# Calculated mean nearest-neighbour distance and density for crystals that contain mercury

The table lists mean nearest-neighbour distance and density for 12 crystals that contain mercury, calculated with PBE+D3(BJ) in GPAW 26.7.0. Mean atomic masses follow from the formulas, not from the calculations.

```
crystal,structure,mean atomic mass (u),mean nearest-neighbour distance (Å),density (g/cm³)
ZnHg2Te3,P3m1,142,2.733,7.21
HgSnSe3,P3m1,111,2.728,7.35
Hg2TeSe,P3m1,152,2.718,7.82
HgSe,zinc blende,140,2.678,7.85
Zn2HgBiP,P4mm,114,2.645,7.86
CdHgAsCl,P3m1,106,2.632,5.87
Ga2Hg2TeSe3,P3m1,113,2.596,6.96
MgHg3S4,Amm2,94,2.505,6.25
HgSnS3,R-3,83,2.504,6.09
BeHg2SeS2,I-4m2,92,2.382,6.87
Hg2O,Pn-3m,139,2.255,9.81
LiHgB2C2,P-3m1,42,1.907,6.85
```

ZnHg2Te3 has the largest mean nearest-neighbour distance (2.733 Å), LiHgB2C2 the smallest mean nearest-neighbour distance (1.907 Å). On the whole, the mean atomic mass is higher where the mean nearest-neighbour distance is larger. Compared with Hg2O, CdHgAsCl has the larger mean nearest-neighbour distance (2.632 Å against 2.255 Å), yet its mean atomic mass of 106 u is lower than the 139 u of Hg2O.